This table lists the ionisation energy and minimum direct gap of 10 films that contain molybdenum, as calculated with PBE in VASP.

| crystal | crystal structure | film | ionisation energy (eV) | minimum direct gap (eV) |
|---|---|---|---|---|
| SrMoO4(001) | I4_1/a | 6.1 Å | 7.09 | 3.8 |
| CaMoO4(001) | I4_1/a | 8.7 Å | 7.50 | 3.3 |
| CdMoSnO6(11-20) | P312 | 5.3 Å | 7.47 | 2.4 |
| Ba2ZnMoO6(110) | Fm-3m | 5.8 Å | 5.25 | 2.3 |
| Ba2CaMoO6(110) | Fm-3m | 9.0 Å | 5.16 | 1.9 |
| In2MoO6(001) | P4_2/mnm | 19.3 Å | 4.66 | 1.1 |
| KAlMo2O8(10-10) | P-3m1 | 4.9 Å | 6.32 | 0.7 |
| ReMoTe2S2(110) | Imm2 | 10.2 Å | 4.62 | 0.3 |
| MoSBr(001) | F-43m | 5.0 Å | 4.78 | 0.2 |
| TlMo3Te3(0001) | P6_3/m | 9.2 Å | 4.46 | 0.2 |

The table shows a tendency for a larger minimum direct gap to go along with a higher ionisation energy. One exception is Ba2CaMoO6(110): its minimum direct gap is larger than that of KAlMo2O8(10-10) (1.9 eV against 0.7 eV), yet its ionisation energy is lower (5.16 eV against 6.32 eV). The highest ionisation energy in the table belongs to CaMoO4(001) (7.50 eV), the lowest to TlMo3Te3(0001) (4.46 eV). The 7 crystals that contain oxygen have a mean ionisation energy of 6.21 eV, the others one of 4.62 eV.